### Computed change in volume per atom and distance to the site's neighbours of point defects in crystals that contain sulfur

The table below lists the change in volume per atom and distance to the site's neighbours of 17 point defects in crystals that contain sulfur. All values were calculated with PBEsol in GPAW.

```
crystal     crystal structure                                            defect  change in volume (%)  mean distance to neighbours (Å)
SnPb3S4                  Cmmm                        In-doped, cell of 32 atoms                 −0.83                           2.9218
Sn4Se3S5                   Cm                                            25% Bi                  3.37                           2.7728
Cd3SnS4                  Cmmm                                            25% As                  0.60                           2.7299
NaGaS2                  I-42d                        Cd-doped, cell of 32 atoms                  0.32                           2.6694
AlGa3S6                    R3                        Sn-doped, cell of 30 atoms                  2.56                           2.6267
Zn3Te2S                  P3m1                                          12.5% Bi                  0.33                           2.6256
Zn3SeS2                  P3m1                        Bi-doped, cell of 24 atoms                  2.52                           2.5926
In2CS                     R3m                                            25% As                  8.19                           2.5758
Mg4TeSeS2                P3m1  12.5% As, −2% biaxial strain in the (0001) plane                  0.83                           2.5253
AlGaIn2S6                  R3                        Mo-doped, cell of 30 atoms                 −1.28                           2.4720
Zn8TeS7                  P3m1                                          4.17% Ga                  0.87                           2.4719
Zn2Cd2SeS3               P3m1                                           16.7% P                 −0.26                           2.4710
K6ZnS4                 P6_3mc                                          6.25% As                  1.16                           2.4696
Ga2TeS2                I4_1md                                          6.25% Zn                 −0.40                           2.4124
Na2Cd3S4                P-43m                        Pt-doped, cell of 36 atoms                 −2.19                           2.3978
Ga2Cu2SeS3                 C2                                          12.5% Pd                  0.71                           2.3888
Tl2Ni3S2                 R-3m                                            25% Cl                  1.70                           2.2300
```

Sorting the crystals by change in volume per atom leaves their distances to the site's neighbours without a recognizable pattern. At 8.19 %, the change in volume per atom of In2CS with 25% As is the largest in the table. At the other end stands Pt-doped Na2Cd3S4, with −2.19 %.